### Computed mean nearest-neighbour distance and surface energy for films with (010) faces

We calculated the mean nearest-neighbour distance and surface energy of 11 films with (010) faces using PBEsol as implemented in the unnamed code. The table below collects the values.

| crystal | crystal structure | film | mean nearest-neighbour distance (Å) | surface energy (J/m²) |
|---|---|---|---|---|
| Mg2TaN3(010) | C2/m | 13.9 Å | 2.08 | 3.2 |
| TaNb3Ru4(010) | Cmmm | 17.8 Å | 2.63 | 3.2 |
| ThWB4(010) | Cmmm | 14.4 Å | 2.04 | 2.6 |
| Lu3InN4(010) | C2/m | 8.3 Å | 2.22 | 2.5 |
| MnCrAs2(010) | Pmc2_1 | 6.1 Å | 2.34 | 2.3 |
| TiVSi4(010) | Amm2 | 5.2 Å | 2.46 | 2.2 |
| CN(010) | Pnnm | 7.9 Å | 1.40 | 2.1 |
| NbAlO4(010) | Pnc2 | 9.2 Å | 1.84 | 1.9 |
| HfO2(010) | Pnma | 9.9 Å | 2.07 | 1.4 |
| GaInSb2(010) | Cm | 11.3 Å | 2.88 | 0.4 |
| AlAuAsBr(010) | Cc | 22.8 Å | 2.44 | 0.3 |

Although the mean nearest-neighbour distance of ThWB4(010) (2.04 Å) was close to that of HfO2(010) (2.07 Å), their surface energies differed markedly, at 2.6 J/m² and 1.4 J/m². In this table, the mean nearest-neighbour distance and the surface energy showed no clear relation to each other.